## Calculated values of substitution energy and maximum gap near the Fermi level for point defects in crystals that contain cadmium

All values in the table below are results of calculations with PBEsol in VASP. They give the substitution energy and maximum gap near the Fermi level of 14 point defects in crystals that contain cadmium.

| crystal | crystal structure | defect | substitution energy (eV) | max. gap near the Fermi level (eV) |
|---|---|---|---|---|
| TiCdCl6 | – | Hf-doped, sheet, cell of 32 atoms | −1.556 | 2.076 |
| Mg2ZnCdO4 | Amm2 | In-doped, cell of 32 atoms | 0.401 | 1.175 |
| Cd5SeS4 | Cm | In-doped, cell of 30 atoms | 0.705 | 0.783 |
| AlInCdO4 | R3m | Sn-doped, +1.5% biaxial strain in the (0001) plane, cell of 28 atoms | 0.296 | 0.723 |
| CdGeO3 | R-3c | Sb-doped, cell of 40 atoms | 1.399 | 0.714 |
| ZnCd3Se2S2 | P3m1 | Ag-doped, cell of 32 atoms | 1.686 | 0.671 |
| Cd2SeS | R3m | Al-doped, −3% biaxial strain in the (0001) plane, cell of 28 atoms | −0.193 | 0.667 |
| CdTe | zinc blende | Al-doped, cell of 32 atoms | 0.938 | 0.633 |
| K4CdAs2 | R-3m | Sr-doped, cell of 28 atoms | −0.385 | 0.563 |
| MgCd3Te4 | R3m | Ga-doped, cell of 32 atoms | 0.924 | 0.555 |
| ZnCdTe2 | P3m1 | In-doped, cell of 32 atoms | 0.945 | 0.555 |
| CdCu2SnTe4 | I-42m | Mg-doped, cell of 32 atoms | −0.938 | 0.386 |
| Cd4Hg2SeS5 | Cm | Cl-doped, cell of 36 atoms | 0.135 | 0.262 |
| CdHg5Te6 | P1 | Ag-doped, cell of 24 atoms | 0.478 | 0.245 |

Within this table, the substitution energy and the maximum gap near the Fermi level show no clear relation. Of all crystals listed, Hf-doped TiCdCl6 has the largest maximum gap near the Fermi level (2.076 eV) and Ag-doped CdHg5Te6 the smallest (0.245 eV).

All defects considered are neutral. Their energies are given for exchange of atoms with the pure elements.